**Results for crystals that contain lutetium: effective electron mass and longitudinal speed of sound**

All values in the table come from PBE calculations in CP2K 2026.2, and they cover the effective electron mass and longitudinal speed of sound of 8 crystals that contain lutetium.

| crystal | structure | electron mass (mₑ) | longitudinal speed of sound (km/s) |
|---|---|---|---|
| LuGa2InO6 | P-3m1 | 0.249 | 6.106 |
| LuYO3 | P3m1 | 0.463 | 5.136 |
| LuNiP | half-Heusler | 0.637 | 4.576 |
| LaLuO3 | P6_3/mmc | 0.428 | 5.365 |
| Lu2InSbO6 | R3 | 1.382 | 4.973 |
| KLuF4 | R-3m | 0.542 | 4.226 |
| LaLuF6 | P2/m | 0.557 | 4.439 |
| LuYF6 | P2/m | 0.538 | 5.063 |

On the whole, the longitudinal speed of sound falls as the effective electron mass rises in this table. Compare Lu2InSbO6 with KLuF4. The effective electron mass of Lu2InSbO6 is larger (1.382 mₑ against 0.542 mₑ), and still its longitudinal speed of sound of 4.973 km/s is higher than that of KLuF4, which is 4.226 km/s. A mean longitudinal speed of sound of 5.395 km/s holds for the 4 crystals that contain oxygen, compared with 4.576 km/s for the others. Of all the crystals here, LuGa2InO6 has the highest longitudinal speed of sound (6.106 km/s) and KLuF4 the lowest (4.226 km/s).